Gap between filled and empty levels and maximum shift of a host atom across a set of point defects in crystals that contain selenium

For 11 point defects in crystals that contain selenium I calculated the gap between filled and empty levels and maximum shift of a host atom with r2SCAN, using VASP 6.6.1. The results are in the table.

| crystal | crystal structure | defect | gap between filled and empty levels (eV) | max. shift of a host atom (Å) |
|---|---|---|---|---|
| MgZnSe2 | R-3m | Mg-on-Zn antisite, cell of 28 atoms | 1.05 | 0.0 |
| MgCd4Te4Se | Cm | Cd vacancy (site 2 of 4), cell of 29 atoms | 0.00 | 0.3 |
| Pb3TeSe2 | Immm | Pb vacancy (site 2 of 2), cell of 29 atoms | 0.00 | 0.2 |
| LaTlSe2 | R-3m | Se-on-Tl antisite, cell of 28 atoms | 0.47 | 0.0 |
| Bi2SeO2 | I4/mmm | Bi vacancy, cell of 24 atoms | 0.00 | 0.2 |
| ScAl2GaSe6 | R3 | Xe interstitial, cell of 41 atoms | 0.72 | 3.0 |
| Be4TeSe3 | P-43m | Se vacancy, cell of 31 atoms | 1.71 | 0.1 |
| CdHgSeS | R3m | S-on-Se antisite, cell of 28 atoms | 0.22 | 0.1 |
| TaCu3Se4 | P-43m | Ta vacancy, cell of 31 atoms | 0.00 | 0.1 |
| ZnCd3Se4 | P-43m | Se vacancy, cell of 31 atoms | 1.82 | 0.7 |
| Cr2CdSe4 | spinel | Cd-on-Cr antisite, cell of 28 atoms | 0.00 | 0.2 |

Across these crystals, knowing the maximum shift of a host atom told little about the gap between filled and empty levels.